# Table of films that contain molybdenum: mean nearest-neighbour distance and surface energy

Below, the mean nearest-neighbour distance and surface energy of 10 films that contain molybdenum are shown. These values were obtained from PET-OMat-S calculations in UPET.

| crystal | crystal structure | film | mean nearest-neighbour distance (Å) | surface energy (J/m²) |
|---|---|---|---|---|
| MoB2(11-20) | R-3m | 9.1 Å | 1.905 | 3.03 |
| LiMoC2(11-20) | R-3m | 9.2 Å | 2.013 | 1.02 |
| CrMo3N4(10-10) | P-3m1 | 4.9 Å | 2.050 | 1.38 |
| V2RuMo(110) | Heusler | 8.5 Å | 2.540 | 2.70 |
| CsFeMoP2(100) | I-4m2 | 7.9 Å | 2.577 | 0.92 |
| MoAs2(010) | C2/m | 4.9 Å | 2.581 | 1.31 |
| NbWMo(010) | Fmm2 | 4.5 Å | 2.601 | 2.63 |
| W6Mo(110) | C2/m | 8.6 Å | 2.636 | 3.39 |
| WMo(010) | Cmme | 6.7 Å | 2.678 | 3.02 |
| Nb2WMo3(010) | Cmm2 | 6.8 Å | 2.713 | 2.66 |

In this table, no clear relation is seen between mean nearest-neighbour distance and surface energy.